# Sheets that contain sulfur compared by electron affinity, ionisation energy and band gap

Below are 12 sheets that contain sulfur with their electron affinity, ionisation energy and band gap, all computed with HSE06@PBE using GPAW. Relaxation of the structures had been done earlier, with PBE+D3(BJ).

```
crystal,form,electron affinity (eV),ionisation energy (eV),band gap (eV)
NbS2Cl2,single layer,3.4,5.969,2.524
Au2WS4,single layer,3.6,5.475,1.849
GeS2,2 layers,4.0,6.325,2.338
CaBiS2F,single layer,4.0,5.141,1.153
InS,"parallel, S over S",4.4,6.691,2.296
Pd3P2S8,3 layers,4.5,7.138,2.634
Hf2Se3S,single layer,4.7,6.090,1.399
Hf3Se5S,2 layers,4.7,5.986,1.272
ZrHfSeS3,single layer,4.8,6.495,1.714
Zr2HfS6,single layer,4.8,6.914,2.078
ZrHf2S6,2 layers,4.9,6.879,2.006
Re3S4Cl,2 layers,5.0,7.105,2.097
```

A higher ionisation energy generally goes with a larger electron affinity here, though not in every case. The tendency fails for Pd3P2S8 compared with ZrHfSeS3. Its ionisation energy is higher (7.138 eV against 6.495 eV), but its electron affinity is smaller (4.5 eV against 4.8 eV). The same deviation occurs for InS and Hf2Se3S. With 6.691 eV against 6.090 eV, InS has the higher ionisation energy, yet its electron affinity of 4.4 eV is smaller than the 4.7 eV of Hf2Se3S. No crystal in the table exceeds Re3S4Cl in electron affinity (5.0 eV), and none falls below NbS2Cl2 (3.4 eV). Close in ionisation energy (5.969 eV, 5.986 eV), NbS2Cl2 and Hf3Se5S are clearly apart in electron affinity (3.4 eV, 4.7 eV). The 5 crystals that contain hafnium have a mean electron affinity of 4.8 eV, the others one of 4.1 eV.